Crystals of space group R3m that contain arsenic: band gaps

For 9 crystals of space group R3m that contain arsenic, I calculated band gaps with RPBE in VASP, and the table collects them. Before these runs, all structures were relaxed with PBEsol. Keep in mind that the mean atomic mass is simply worked out from the formula.

| crystal | mean atomic mass (u) | band gap (eV) |
|---|---|---|
| Tl3AsSe3 | 132.14 | 0.4 |
| Tl3AsS3 | 112.03 | 0.9 |
| Ga2SbAs | 84.03 | 0.0 |
| ZnCoAsBr | 69.78 | 0.0 |
| AlBSbAs | 58.62 | 0.7 |
| GaBAs2 | 57.59 | 0.3 |
| FeRuAs2O6 | 40.28 | 0.0 |
| Al2AsP | 39.96 | 1.5 |
| AlB3As2N2 | 29.66 | 0.0 |

In this table, band gap and mean atomic mass don't appear to be related in any clear way. The 3 crystals that contain aluminium have a mean band gap of 0.7 eV, the others one of 0.3 eV.

Keep in mind that RPBE tends to give band gaps smaller than the measured values.